Computed band gaps for crystals that contain scandium

For this table we took 10 crystals that contain scandium and ran r2SCAN calculations in GPAW 26.7.0 to get their band gaps. Unlike the other columns, the mean atomic mass needed no calculation, since the formula fixed it.

| crystal | structure | mean atomic mass (u) | band gap (eV) |
|---|---|---|---|
| ScAu | CsCl type | 121 | 0.000 |
| Sc2Ga | P6_3/mmc | 53 | 0.000 |
| Sc9InSn2B3 | P-3m1 | 53 | 0.000 |
| Sc2ZnSi | P4/mmm | 46 | 0.000 |
| Sc2PbB2S7 | R32 | 45 | 2.503 |
| Sc4AsP3 | Pm-3m | 43 | 0.000 |
| CuScO2 | P6_3/mmc | 35 | 2.580 |
| YSc5N6 | Pmmm | 33 | 0.366 |
| Sc3AlN4 | R-3m | 27 | 0.636 |
| Sc2Si2O7 | C2/m | 23 | 4.920 |

There was a rough trend the other way round: a larger band gap tended to come with a lower mean atomic mass. One exception was Sc2PbB2S7 against YSc5N6. Sc2PbB2S7 had the larger band gap (2.503 eV against 0.366 eV), yet its mean atomic mass was higher, 45 u against 33 u. We saw the same thing again with CuScO2 and Sc3AlN4. Of the two, CuScO2 had the larger band gap (2.580 eV versus 0.636 eV), and still it had the higher mean atomic mass, 35 u versus 27 u.